### Calculated Young's modulus and maximum zone-centre phonon frequency without LO shift for crystals of space group Cmcm that contain arsenic

Here we compare 6 crystals of space group Cmcm that contain arsenic. We calculate their Young's modulus and maximum zone-centre phonon frequency without LO shift with PET-OMat-S, using UPET 0.3.1. The formula gives the mean atomic mass directly, independent of the calculations.

| crystal | mean atomic mass (u) | Young's modulus (GPa) | max. phonon at Γ, no LO shift (cm⁻¹) |
|---|---|---|---|
| K2PdAs2 | 66.89 | 27.1 | 275 |
| FeAsO4 | 32.46 | 129.7 | 845 |
| Li2NiAs2 | 44.48 | 68.4 | 352 |
| K4As3 | 54.45 | 25.5 | 237 |
| Na2NiAs2 | 50.90 | 41.0 | 332 |
| Na2PdAs2 | 60.45 | 26.6 | 276 |

Of all entries, FeAsO4 shows the highest Young's modulus (129.7 GPa), while K4As3 shows the lowest Young's modulus (25.5 GPa). The maximum zone-centre phonon frequency without LO shift and the Young's modulus mostly go up together in this table. Na2PdAs2 and K2PdAs2 break the tendency. The maximum zone-centre phonon frequency without LO shift is higher for Na2PdAs2 (276 cm⁻¹, against 275 cm⁻¹), while the Young's modulus is lower for Na2PdAs2 (26.6 GPa, against 27.1 GPa).